This table covers 12 sheets that contain hafnium. Its columns give the minimum direct gap and ionisation energy. The numbers come from r2SCAN+rVV10 calculations run in VASP 6.6.1. Keep in mind how the structures were prepared. They were relaxed earlier with PBE+D3(BJ).

| crystal | form | minimum direct gap (eV) | ionisation energy (eV) |
|---|---|---|---|
| Hf2TeSe3 | 2 layers | 0.149 | 5.292 |
| HfTiSe2S2 | single layer | 0.216 | 5.698 |
| Hf3TeS5 | single layer | 0.356 | 5.139 |
| HfSn3Se8 | 3 layers | 0.619 | 6.303 |
| ZrHfSe4 | single layer | 0.725 | 5.840 |
| HfSn2Se6 | 2 layers | 1.129 | 6.159 |
| ZrHfS4 | 3 layers | 1.312 | 6.667 |
| HfSn2S6 | 2 layers | 1.332 | 7.149 |
| ZrHf4S10 | single layer | 1.510 | 6.686 |
| HfSe2 | 4 layers | 1.704 | 5.789 |
| HfS2 | 5 layers | 2.182 | 6.549 |
| HfBrN | single layer | 2.760 | 6.559 |

Now compare the minimum direct gap with the ionisation energy. Crystals with a larger minimum direct gap mostly have a higher ionisation energy as well. This is a tendency, not a strict rule. The trend has exceptions, and HfSe2 and HfSn3Se8 are one example. HfSe2 has a larger minimum direct gap than HfSn3Se8 (1.704 eV versus 0.619 eV). Still, the ionisation energy of HfSe2 is lower (5.789 eV versus 6.303 eV).